# A table of volume per atom and density for crystals that contain tellurium

The following table collects volume per atom and density for 14 crystals that contain tellurium. These are calculated values, obtained with PBE using CP2K 2026.2. The mean atomic mass follows from the formula alone, so it is not among the calculated results.

| crystal | volume per atom (Å³) | mean atomic mass (u) | density (g/cm³) |
|---|---|---|---|
| WTeO6 (R-3) | 12.707 | 50.93 | 6.7 |
| MoTeS (F-43m) | 23.156 | 85.20 | 6.1 |
| Hf2Te2HF3 (Fmmm) | 23.197 | 83.77 | 6.0 |
| GeSnTeS (Cm) | 27.498 | 87.75 | 5.3 |
| CdPbTeS (Pmmn) | 27.942 | 119.82 | 7.1 |
| ZnHgTeS (R3m) | 28.326 | 106.41 | 6.2 |
| Hg3PbTe2Se2 (R3m) | 28.333 | 152.76 | 9.0 |
| Sn3TeSeS (Imm2) | 29.362 | 99.13 | 5.6 |
| GeSnTe2 (R-3m) | 30.453 | 111.63 | 6.1 |
| GeSn2Te3 (P-3m1) | 31.275 | 115.47 | 6.1 |
| AuTe2I (Pmma) | 32.923 | 144.77 | 7.3 |
| SiGe2PbTe5 (Cm) | 32.966 | 113.17 | 5.7 |
| GeBi2Te2Se2 (Pmm2) | 33.540 | 129.10 | 6.4 |
| ZnCdHgTe3 (Imm2) | 34.573 | 126.86 | 6.1 |

Of all the crystals listed, ZnCdHgTe3 has the largest volume per atom, at 34.573 Å³. The smallest volume per atom belongs to WTeO6, at 12.707 Å³. If we compare the mean atomic mass with the volume per atom, we see a general tendency for a higher mean atomic mass to come with a larger volume per atom. Hg3PbTe2Se2 and SiGe2PbTe5 are one example that goes against this tendency. Hg3PbTe2Se2 has the higher mean atomic mass (152.76 u against 113.17 u), but its volume per atom is smaller: 28.333 Å³ against 32.966 Å³. The same kind of exception appears for CdPbTeS and Sn3TeSeS. Although the mean atomic mass of CdPbTeS (119.82 u) is higher than that of Sn3TeSeS (99.13 u), the volume per atom of CdPbTeS (27.942 Å³) is smaller than that of Sn3TeSeS (29.362 Å³). Volumes calculated with PBE tend to be slightly larger than measured ones, which makes the densities slightly too low.